**Formation energy and elastic constant C12 of crystals of three elements**

The following 9 crystals of three elements were calculated with rVV10 in the unnamed code, and the table reports their formation energy and elastic constant C12.

| crystal | formation energy (eV/atom) | C12 (GPa) |
|---|---|---|
| B3AsN2 (P6_3/mmc) | 0.43 | 256.48 |
| Pt3SnS8 (P-3m1) | −0.49 | 47.67 |
| Ga3InS4 (P3m1) | −0.70 | 28.18 |
| TaNbS4 (P-6m2) | −1.16 | 63.97 |
| Ga3InSe4 (P3m1) | −0.52 | 22.99 |
| NbFeS4 (P-6m2) | −0.75 | 47.50 |
| PtTeO (P3m1) | −0.32 | 82.99 |
| Co3IrSi4 (R3) | −0.46 | 151.95 |
| GaBP2 (P-6m2) | 0.43 | 113.88 |

Splitting the table by whether the crystals contain sulfur gives mean formation energies of −0.77 eV/atom for those 4 and −0.09 eV/atom for the rest. Crystals with a higher elastic constant C12 tend to have a higher formation energy as well, although the trend is not without exceptions. TaNbS4 and Ga3InSe4 run counter to this tendency. TaNbS4 has the higher elastic constant C12 of the two, 63.97 GPa against 22.99 GPa, but a lower formation energy, −1.16 eV/atom against −0.52 eV/atom.